**Results for crystals of space group Pmmm that contain gold: lattice parameter b and lattice parameter a**

For 8 crystals of space group Pmmm that contain gold I calculated the lattice parameter b and lattice parameter a with PBEsol, using the unnamed plane-wave code, and the following table sets out the results. The mean atomic mass in the table is not a result of the calculations. It follows directly from the formula.

```
crystal         b (Å)  mean atomic mass (u)  a (Å)
Co2Cu2AgAuSn2  4.1791                  98.4  3.915
NiAuPd4Sn2     3.9925                 114.8  3.896
Cu2AuPd6Sn3    4.0160                 109.9  3.854
Fe3Ni8Au       3.5695                  69.5  3.535
Zn6Ni5Au       5.3514                  73.6  3.383
Ag3AuPd3Sb     4.1331                 120.2  3.876
MnAlNiAu       3.7667                  84.4  3.747
CoCuAuSn       3.8966                 109.5  3.604
```

The lattice parameter a ranges from 3.383 Å for Zn6Ni5Au up to 3.915 Å for Co2Cu2AgAuSn2. Broadly, I see lattice parameter a and mean atomic mass rising and falling together here, in the sense that a larger lattice parameter a tends to come with a higher mean atomic mass. Not every pair fits. For Co2Cu2AgAuSn2 and Cu2AuPd6Sn3 the lattice parameter a is 3.915 Å and 3.854 Å, the mean atomic mass 98.4 u and 109.9 u, so Co2Cu2AgAuSn2 has the lower mean atomic mass in spite of its larger lattice parameter a. The mean lattice parameter a is 3.875 Å for the 3 crystals that contain palladium and 3.637 Å for all others.